I calculated bulk modulus and elastic constant C44 for 9 crystals of space group P3m1 with PBEsol, using VASP. The results are collected in the table below.

| crystal | bulk modulus (GPa) | C44 (GPa) |
|---|---|---|
| MgZnCd2Te4 | 41 | 12 |
| ZnHgTeS | 50 | 13 |
| ZnCd5Se3S3 | 58 | 15 |
| NaLi5As2 | 33 | 19 |
| InNiAg | 128 | 27 |
| Al2InP3 | 79 | 35 |
| InBAsN | 121 | 40 |
| Ga3P2N | 99 | 50 |
| Zr2NbCN2 | 278 | 208 |

I find the highest elastic constant C44 for Zr2NbCN2 (208 GPa) and the lowest for MgZnCd2Te4 (12 GPa). As a rule, the bulk modulus is higher where the elastic constant C44 is higher, though not in every case. This does not hold for NaLi5As2 and ZnHgTeS. Although NaLi5As2 has the higher elastic constant C44 (19 GPa against 13 GPa), its bulk modulus of 33 GPa is lower than that of ZnHgTeS, 50 GPa. I separated the 3 crystals that contain nitrogen from the rest. Their mean elastic constant C44 is 99 GPa, that of the rest 20 GPa.